**Films that contain arsenic compared by band gap and electron affinity**

The table below gives the band gap and electron affinity of 9 films that contain arsenic, calculated with PBE in VASP. The crystal structures were relaxed beforehand with a different method, PBEsol.

```
crystal            crystal structure    film  band gap (eV)  electron affinity (eV)
AlB2Sb2As(11-20)                P3m1   7.6 Å           0.40                     4.4
Al2B3As5(11-20)                  R3m   7.2 Å           0.59                     4.5
GaInAs2(11-20)                   R3m  10.4 Å           0.79                     4.1
Al4GaSbAs4(11-20)                R3m   8.2 Å           0.88                     4.2
AlTlAsP(11-20)                  P3m1   8.2 Å           1.20                     4.1
Al2InAsP2(11-20)                P3m1   8.0 Å           1.30                     4.1
LiBeAs(100)                   P4/nmm   3.7 Å           1.41                     2.5
AlInAs2(11-20)                   R3m   4.2 Å           1.71                     3.6
Al2GaAs3(100)                  I-4m2   4.0 Å           1.76                     3.7
```

In most cases, going to a crystal with a larger electron affinity brings a smaller band gap. The tendency does not hold everywhere. Take Al2GaAs3(100) and LiBeAs(100): Al2GaAs3(100) has the larger electron affinity, 3.7 eV against 2.5 eV, but its band gap of 1.76 eV is larger than the 1.41 eV of LiBeAs(100). Of all the crystals listed, Al2B3As5(11-20) has the largest electron affinity (4.5 eV) and LiBeAs(100) the smallest (2.5 eV).